## Crystals that contain potassium: elastic constant C44, formation energy and band gap

For each of 17 crystals that contain potassium, the file records the elastic constant C44, formation energy and band gap as calculated with PBEsol using VASP 6.6.1.

```
crystal   structure  C44 (GPa)  formation energy (eV/atom)  band gap (eV)
RbKIBr       P4/mmm          4                     -1.7263           3.99
KHCl2        I4/mcm          6                     -1.3227           5.46
KSrCO3F       P-6m2         16                     -2.4879           4.16
KTiPBr2       P-6m2         21                     -1.0916           0.00
K4HI3        P4/mmm          4                     -1.2121           3.10
K2Na3Cl5     I4/mmm          8                     -1.8660           4.81
K2NiO2       I4/mmm         12                     -1.1652           0.68
K4SnTe4       P-43m          4                     -0.7313           0.81
K2HgO2       I4/mmm         11                     -1.1151           2.16
K3SbTe4       I-43m          2                     -0.6193           0.21
KLiSe        P4/nmm         14                     -1.2209           2.58
KH        rock salt         10                     -0.2181           3.25
KMgAs        P6_3mc          3                     -0.4658           0.33
KHF2         I4/mcm         11                     -2.3316           7.07
KCu2Se2      I4/mmm         17                     -0.5343           0.00
KHBr2        I4/mcm          5                     -1.1503           4.40
K2SnCl6       Fm-3m          9                     -1.5129           2.36
```

At 21 GPa, the elastic constant C44 of KTiPBr2 is the highest in the table, whereas that of K3SbTe4, at 2 GPa, is the lowest. Within this table, formation energy and elastic constant C44 show no clear relationship. Although their formation energy is almost identical, -1.2121 eV/atom for K4HI3 and -1.2209 eV/atom for KLiSe, the two differ markedly in elastic constant C44: 4 GPa against 14 GPa.

Measured band gaps are usually larger than those obtained with PBEsol.